This table gives the density, volume per atom and band gap of 9 crystals that contain lithium. The figures were calculated, using LDA+U within SIESTA. The column of mean atomic masses needs no calculation, since it comes straight from the formula.

```
crystal            density (g/cm³)  volume per atom (Å³)  mean atomic mass (u)  band gap (eV)
Li8SiSnO8 (Amm2)              3.21                   9.5                    18            3.4
Li8GeSnO8 (Amm2)              3.52                   9.8                    21            3.2
Li8TiSnO8 (Amm2)              3.24                  10.0                    19            3.4
Li8ZrSnO8 (Amm2)              3.54                  10.3                    22            3.2
Li8SnPbO8 (Amm2)              4.50                  10.5                    28            1.8
LiCuO (I4/mmm)                4.42                  10.8                    29            1.5
LiV4BiO12 (P-1)               4.96                  11.4                    34            1.5
LiTiSnSbO6 (R3)               5.63                  11.5                    39            1.8
Li2TiPbO4 (I-4m2)             5.65                  12.2                    42            0.6
```

The volume per atom ranges from 9.5 Å³ for Li8SiSnO8 up to 12.2 Å³ for Li2TiPbO4. There is a tendency, rather than a strict rule, for a larger volume per atom to accompany a higher mean atomic mass.

One case running against this is Li8TiSnO8, whose volume per atom (10.0 Å³) exceeds that of Li8GeSnO8 (9.8 Å³) while its mean atomic mass (19 u) is lower than that of Li8GeSnO8 (21 u). The mean volume per atom is 10.3 Å³ among the 6 crystals that contain tin and 11.5 Å³ among those that do not.